Crystals that contain niobium: minimum direct gap, effective electron mass and volume per atom

The table holds calculated minimum direct gap, effective electron mass and volume per atom. It covers 8 crystals that contain niobium. The calculations used PBEsol in the unnamed plane-wave code.

| crystal | minimum direct gap (eV) | electron mass (mₑ) | volume per atom (Å³) |
|---|---|---|---|
| Nb2S5 (Pbam) | 0.402 | 0.4 | 25.9 |
| Ba2LaNbO6 (C2/m) | 3.259 | 0.8 | 15.8 |
| TaNbO5 (Cmmm) | 1.290 | 0.4 | 18.8 |
| LaNbPb2O6 (Fm-3m) | 1.568 | 0.3 | 15.8 |
| Nb2O5 (C2/c) | 2.741 | 1.2 | 12.0 |
| Nb2O5 (Pmm2) | 2.107 | 0.6 | 12.3 |
| TaNbH2O6 (R-3) | 2.659 | 0.5 | 8.9 |
| Sc2TaNbO8 (I-4) | 3.712 | 2.4 | 10.7 |

Of all entries, Nb2S5 has the largest volume per atom: 25.9 Å³. At the other end is TaNbH2O6, with 8.9 Å³. There is a negative tendency. Where the volume per atom is larger, the minimum direct gap is mostly smaller. An exception: Ba2LaNbO6 has a larger volume per atom than TaNbH2O6 (15.8 Å³ against 8.9 Å³). Its minimum direct gap is larger all the same (3.259 eV against 2.659 eV).